We calculate the band gaps of 8 crystals that contain hafnium with PBE0@PBE in GPAW 26.7.0, and the table below gives the results. A relaxation with PBEsol provides the crystal structures for these calculations. The mean atomic mass does not come from the calculations: it follows from the formula.

```json
[
  {"crystal": "CaHf2PbO6 (Amm2)", "band gap (eV)": 5.108, "mean atomic mass (u)": 70},
  {"crystal": "CaHf2PbO6 (P4mm)", "band gap (eV)": 5.000, "mean atomic mass (u)": 70},
  {"crystal": "BaSrHf2O6 (Fm-3m)", "band gap (eV)": 6.173, "mean atomic mass (u)": 68},
  {"crystal": "ZrHf3O8 (Pmm2)", "band gap (eV)": 7.111, "mean atomic mass (u)": 63},
  {"crystal": "HfSiC2 (P6_3mc)", "band gap (eV)": 2.490, "mean atomic mass (u)": 58},
  {"crystal": "Sr2HfSnO6 (P4/mmm)", "band gap (eV)": 5.165, "mean atomic mass (u)": 57},
  {"crystal": "BaHfGa2O6 (I-42m)", "band gap (eV)": 5.068, "mean atomic mass (u)": 55},
  {"crystal": "Zr2HfO6 (C2)", "band gap (eV)": 6.878, "mean atomic mass (u)": 51}
]
```

In this table, mean atomic mass and band gap show no clear relation. The band gap is largest for ZrHf3O8, at 7.111 eV, and smallest for HfSiC2, at 2.490 eV.